The table below lists the maximum shift of a host atom, defect formation energy and outward shift of the neighbours of 13 point defects in crystals that contain nitrogen, as calculated with PET-OMAD-S in UPET.

| crystal | crystal structure | defect | max. shift of a host atom (Å) | defect formation energy (eV) | mean outward shift of neighbours (Å) |
|---|---|---|---|---|---|
| TaNb3N4 | Pmm2 | Nb vacancy (site 2 of 3), cell of 31 atoms | 0.079 | 1.501 | 0.062 |
| ZrN | NiAs type | Zr vacancy, +0.8% biaxial strain in the (0001) plane, cell of 35 atoms | 0.137 | 5.311 | 0.127 |
| TiTaCN | R3m | Ta vacancy, cell of 27 atoms | 0.135 | 3.526 | 0.034 |
| VMoN2 | P-6m2 | V vacancy, cell of 31 atoms | 0.129 | 3.299 | 0.043 |
| TaNbN | P3m1 | Nb-on-Ta antisite, cell of 27 atoms | 0.018 | 0.031 | 0.018 |
| WMo3N4 | P-3m1 | W vacancy, cell of 31 atoms | 0.113 | −0.811 | 0.007 |
| Nb2CN | P-3m1 | Nb vacancy, cell of 35 atoms | 0.105 | 4.442 | 0.069 |
| TaNbCN | P3m1 | C-on-N antisite (next to 3 Nb and 3 Ta), cell of 32 atoms | 0.072 | 1.198 | −0.033 |
| ZrHfN2 | P4/nmm | Hf-on-Zr antisite, cell of 32 atoms | 0.042 | 0.057 | −0.035 |
| TaNbN2 | Cm | Ta-on-Nb antisite (site 2 of 2), cell of 24 atoms | 0.017 | −0.020 | −0.016 |
| YScN2 | Cm | Sc-on-Y antisite (site 3 of 3), cell of 36 atoms | 0.073 | −0.354 | −0.065 |
| TaMoN2 | P3m1 | Mo vacancy (site 2 of 2), cell of 31 atoms | 0.149 | 0.811 | 0.022 |
| Al3GaPN3 | P3m1 | Al-on-Ga antisite, cell of 32 atoms | 0.050 | −1.640 | −0.044 |

On the whole, outward shift of the neighbours and defect formation energy move in the same direction across the table, although individual crystals depart from this. The Nb-on-Ta antisite in TaNbN and the C-on-N antisite in TaNbCN form an exception: the larger outward shift of the neighbours belongs to the Nb-on-Ta antisite in TaNbN (0.018 Å, compared with −0.033 Å), whereas its defect formation energy (0.031 eV) is lower than that of the C-on-N antisite in TaNbCN (1.198 eV). Another exception concerns the W vacancy in WMo3N4 and the Hf-on-Zr antisite in ZrHfN2. With an outward shift of the neighbours of 0.007 Å, the W vacancy in WMo3N4 exceeds the Hf-on-Zr antisite in ZrHfN2 (−0.035 Å) in this respect, but its defect formation energy (−0.811 eV) is lower than that of the Hf-on-Zr antisite in ZrHfN2 (0.057 eV). The outward shift of the neighbours ranges from −0.065 Å for the Sc-on-Y antisite in YScN2 to 0.127 Å for the Zr vacancy in ZrN.

The defects treated here are neutral. The energies correspond to atoms exchanged with the pure elements.